**Computed density of states near the Fermi level and work function of films with (100) faces**

This table gives calculated values of the density of states near the Fermi level and work function for 9 films with (100) faces. The calculations used LDA and were carried out in GPAW 26.7.0.

```
crystal        crystal structure                     film  DOS within 0.2 eV of the Fermi level (states/eV per atom)  work function (eV)
Ag2PdSn(100)                Pmmn                    7.0 Å                                                       0.38                4.90
Pt2SiGe(100)              Pmn2_1                    7.2 Å                                                       0.39                5.06
AlNi4Si3(100)                  –  10 Å, Al at the surface                                                       0.44                4.31
PtIrSi2(100)                   –   7 Å, Ir at the surface                                                       0.47                5.13
LuNi2B2C(100)             I4/mmm                    3.4 Å                                                       0.50                4.84
Cu2IN(100)                 I-4m2                    7.1 Å                                                       0.51                5.10
Ni3SiGe2(100)                  –   8 Å, Si at the surface                                                       0.52                4.98
PtIrGe2(100)              Pmn2_1                    7.3 Å                                                       0.57                5.01
ZrVSi2(100)               Pmn2_1                    7.3 Å                                                       0.87                4.17
```

The values of the density of states near the Fermi level span the interval between 0.38 states/eV per atom, found for Ag2PdSn(100), and 0.87 states/eV per atom, found for ZrVSi2(100). In the present set, the density of states near the Fermi level offers no clear indication of the work function.